## Single layers: net spin moment per atom and mean nearest-neighbour distance

The values of net spin moment per atom and mean nearest-neighbour distance shown here for 10 single layers were obtained from calculations with RPBE, run in SIESTA.

```
crystal     net moment per atom (μB)  mean nearest-neighbour distance (Å)
CrI3                            0.75                                2.790
CrBr3                           0.75                                2.554
TiTaS4                          0.12                                2.482
CoCl2                           1.00                                2.478
CrCl3                           0.75                                2.387
HfVO4                           0.17                                1.996
HfTiV2O8                        0.17                                1.983
TiVO4                           0.17                                1.968
CrRe2MoO12                      0.06                                1.790
CrReO6                          0.03                                1.772
```

In net spin moment per atom, the table spans from CrReO6, at 0.03 μB, up to CoCl2, at 1.00 μB. Crystals with a larger net spin moment per atom tend to have a larger mean nearest-neighbour distance as well, though not in every case. The tendency does not hold for CoCl2 and CrI3. Although the net spin moment per atom of CoCl2 is larger (1.00 μB compared with 0.75 μB), its mean nearest-neighbour distance of 2.478 Å is smaller than the 2.790 Å of CrI3. The same kind of deviation appears for CrCl3 and TiTaS4. With 0.75 μB, CrCl3 has the larger net spin moment per atom of the two (against 0.12 μB for TiTaS4), and yet its mean nearest-neighbour distance of 2.387 Å is smaller than the value of 2.482 Å for TiTaS4.